## Films that contain gallium compared by band gap and electron affinity

Below are 10 films that contain gallium with their band gap and electron affinity, all calculated with HSE06@PBE using GPAW. A separate method, PBE, was used to relax the structures first.

| crystal | crystal structure | film | band gap (eV) | electron affinity (eV) |
|---|---|---|---|---|
| Al3Ga3Sb3As2P(10-10) | P31m | 18.8 Å | 0.99 | 3.818 |
| AlGaSbAs(11-20) | R3m | 4.2 Å | 2.07 | 3.472 |
| GaAs(10-10) | wurtzite | 10.6 Å | 1.42 | 3.856 |
| Al4GaAs5(100) | Imm2 | 8.1 Å | 1.84 | 3.849 |
| AlGa3AsP3(010) | Cm | 9.8 Å | 1.65 | 4.100 |
| LiGaS2(110) | I-42d | 4.0 Å | 4.10 | 3.042 |
| GaInAsP(010) | Pmc2_1 | 7.2 Å | 1.65 | 3.587 |
| Ga3AlAs4(010) | Cm | 8.1 Å | 2.03 | 3.596 |
| AlGa4P5(100) | I-4 | 17.4 Å | 1.86 | 3.195 |
| GaAlP2(11-20) | R3m | 3.9 Å | 2.84 | 3.463 |

The largest electron affinity belongs to AlGa3AsP3(010), at 4.100 eV, and the smallest electron affinity to LiGaS2(110), at 3.042 eV. As a tendency, the band gap is smaller where the electron affinity is larger. Compare AlGa3AsP3(010) and Al3Ga3Sb3As2P(10-10): AlGa3AsP3(010) has the larger electron affinity (4.100 eV, 3.818 eV), but the larger band gap (1.65 eV, 0.99 eV). The mean electron affinity is 3.754 eV among the 7 crystals that contain arsenic and 3.233 eV among the rest.